### Calculated values of mean nearest-neighbour distance and formation energy for crystals that contain titanium

The table reports mean nearest-neighbour distance and formation energy for 6 crystals that contain titanium. These values were not measured but calculated, with r2SCAN in VASP.

| crystal | structure | mean nearest-neighbour distance (Å) | formation energy (eV/atom) |
|---|---|---|---|
| TiGeO4 | P6_3mc | 1.746 | -2.49 |
| HfTi2V3N6 | C2/m | 2.063 | -1.58 |
| LiLaTi2O6 | P4/mmm | 2.079 | -3.33 |
| TiNbVN3 | P3m1 | 2.109 | -1.43 |
| ZrTi3Se8 | C222 | 2.543 | -1.18 |
| TiNbAl10 | R-3 | 2.736 | -0.24 |

In most cases, the mean nearest-neighbour distance is larger where the formation energy is higher. One deviation is seen for TiGeO4 compared with LiLaTi2O6: the formation energy is higher for TiGeO4 (-2.49 eV/atom) than for LiLaTi2O6 (-3.33 eV/atom), whereas the mean nearest-neighbour distance of TiGeO4 (1.746 Å) is smaller than that of LiLaTi2O6 (2.079 Å).